I calculated the maximum gap near the Fermi level and distance to the site's neighbours for 13 phosphorus-doped crystals with PBEsol, using VASP, and list the results below.

```
crystal     crystal structure                            defect  max. gap near the Fermi level (eV)  mean distance to neighbours (Å)
GeSb2Te3Se                  –  P-doped, sheet, cell of 28 atoms                                0.35                            2.928
CsY2AsC                  P4mm         P-doped, cell of 30 atoms                                0.35                            2.738
Sb4Te3Se3                   –  P-doped, sheet, cell of 20 atoms                                0.50                            2.621
TiSn3Se2S6                 Cm         P-doped, cell of 24 atoms                                0.27                            2.517
Al3InSb4                P-43m         P-doped, cell of 32 atoms                                0.81                            2.468
Mg2ZnCdTe4                 Cm         P-doped, cell of 32 atoms                                1.33                            2.466
Li3TaO4                  C2/c         P-doped, cell of 32 atoms                                1.51                            2.392
Al2SbAs                   R3m         P-doped, cell of 28 atoms                                0.72                            2.388
PtSe2                       –  P-doped, sheet, cell of 36 atoms                                0.80                            2.329
ZnS                  wurtzite         P-doped, cell of 36 atoms                                1.96                            2.293
Al3InN4                 P-43m         P-doped, cell of 32 atoms                                1.37                            2.268
GaN                  wurtzite         P-doped, cell of 36 atoms                                1.46                            2.207
GaAlN2                     Cm         P-doped, cell of 24 atoms                                1.56                            2.189
```

On the whole, the maximum gap near the Fermi level falls as the distance to the site's neighbours rises, though not for every pair. The tendency does not hold for P-doped Al3InSb4 and P-doped Al2SbAs. Although P-doped Al3InSb4 has the larger distance to the site's neighbours, 2.468 Å compared with 2.388 Å, its maximum gap near the Fermi level of 0.81 eV is larger than the 0.72 eV of P-doped Al2SbAs. Taking only the 4 crystals that contain selenium, the mean maximum gap near the Fermi level is 0.48 eV, compared with 1.23 eV for all other entries.